Computed minimum direct gaps across crystals of space group Pm

For 16 crystals of space group Pm I computed the minimum direct gaps with PBEsol in GPAW 26.7.0, and the results are collected in the table below. Unlike the other columns, the mean atomic mass is simply worked out from the formula.

```
crystal	mean atomic mass (u)	minimum direct gap (eV)
HfSi2Ge3N8	40.3	2.4
MgZn7S8	46.2	2.2
MgZn7Te8	93.9	1.3
TiSi2Ge3N8	31.0	2.3
MgZn3Te4	91.4	1.3
Cd6HgPbSe8	107.1	0.8
BiSbTe2S	123.6	0.3
LaYH2O4	36.7	4.0
MgCd3Sn2O8	51.9	0.9
ZrSi2Ge3N8	34.1	2.3
ZrGe3O8	36.4	3.4
CsNaH2O2	31.7	2.6
Na2Sb2TeSe3	81.8	1.0
MgCd3O4	53.2	0.3
Na2H2SO	16.0	3.1
CdPbTe2O6	67.1	1.7
```

On the whole, a higher mean atomic mass goes along with a smaller minimum direct gap in this set. This does not hold for MgZn7Te8 and MgCd3O4: the mean atomic mass of MgZn7Te8 is higher (93.9 u compared with 53.2 u), but its minimum direct gap is larger, 1.3 eV against 0.3 eV. A further case that does not fit is LaYH2O4 compared with TiSi2Ge3N8: even with the higher mean atomic mass of the two, 36.7 u against 31.0 u, LaYH2O4 shows a larger minimum direct gap of 4.0 eV, while TiSi2Ge3N8 sits at 2.3 eV. The 3 crystals that contain hydrogen have a mean minimum direct gap of 3.2 eV, against 1.6 eV for the rest.